### Table of calculated minimum direct gap and volume per atom: crystals that contain titanium

The table lists the minimum direct gap and volume per atom of 14 crystals that contain titanium, calculated with LDA in Quantum ESPRESSO 7.5.

```
crystal	structure	minimum direct gap (eV)	volume per atom (Å³)
TiSiO4	Cmmm	1.04	8.894
Li8TiO6	P6_3cm	4.30	8.989
ZrTiO4	P2_1	2.63	10.267
Mg2TiO4	P4_122	3.52	10.392
HfTiO4	Pc	3.02	10.456
ZrTiO4	Pc	3.03	10.533
ZrTiO4	Cmmm	2.30	11.266
SrTiO3	P4mm	2.22	11.426
TiSnO3	cubic perovskite	1.01	11.534
PbTiO3	cubic perovskite	1.55	11.703
BaTi2PbO6	Fm-3m	1.92	12.015
Sr2HfTiO6	Fm-3m	2.56	12.431
TiSi2O6	C222	4.38	15.229
TiO2	Pnma	3.33	16.131
```

In this table, the minimum direct gap and the volume per atom show no clear relation. Li8TiO6 and TiSi2O6 have nearly the same minimum direct gap (4.30 eV and 4.38 eV) but clearly different values of the volume per atom (8.989 Å³ and 15.229 Å³).